**Table: elastic constant C33, Young's modulus, formation energy and Poisson's ratio for crystals of space group R3m**

This page gives calculated elastic constant C33, Young's modulus, formation energy and Poisson's ratio for 11 crystals of space group R3m. The calculations were done in UPET at the PET-MAD-S 1.6 level.

```
crystal     C33 (GPa)  Young's modulus (GPa)  formation energy (eV/atom)  Poisson's ratio
ZnSnBi2          59.6                   44.2                       0.050             0.30
Si4GeSn5        114.1                   68.3                       0.194             0.29
GaIn6As5P2      111.6                   70.7                      -0.374             0.30
Hf4SeS7          99.2                   74.3                      -1.795             0.23
Ga4SbAs4N       116.4                   81.8                      -0.177             0.30
TiNbC           279.7                   93.4                      -0.701             0.40
CdSnN2          209.7                  110.7                       0.249             0.34
NbWC            416.1                  221.0                      -0.296             0.36
NbSi4C5         476.4                  324.1                      -0.185             0.24
Ti3Nb2V2N7      398.5                  332.1                      -1.518             0.30
YScAl2N4        487.3                  338.6                      -1.609             0.22
```

There is a rough trend that the Young's modulus is higher where the elastic constant C33 is higher. Si4GeSn5 and Hf4SeS7 do not follow this. The elastic constant C33 of Si4GeSn5 is higher (114.1 GPa versus 99.2 GPa), but its Young's modulus of 68.3 GPa is lower than the 74.3 GPa of Hf4SeS7.